For this table I ran FLEUR with PBE on 7 crystals that contain hafnium and took their minimum direct gaps from the output. The crystal structures I started from were relaxed with PBEsol. The mean atomic mass is not something I calculated. It follows directly from the formula.

```
crystal     structure  minimum direct gap (eV)  mean atomic mass (u)
ZrHfPb2O6         R3m                      3.0                  78.0
BaSrHf2O6       I-42m                      4.0                  67.8
SrZrHfPbO6      F-43m                      3.2                  66.1
Sr2HfSnO6        P4/m                      4.0                  56.8
ZrHfO4          P-4m2                      4.4                  55.6
HfTiO4         I4_1md                      2.6                  48.4
Mg2HfSnO6          R3                      3.6                  44.2
```

The spread in minimum direct gap is set by ZrHfO4, at 4.4 eV, and HfTiO4, at 2.6 eV. As far as I can tell, knowing the mean atomic mass of a crystal in this set tells you little about its minimum direct gap.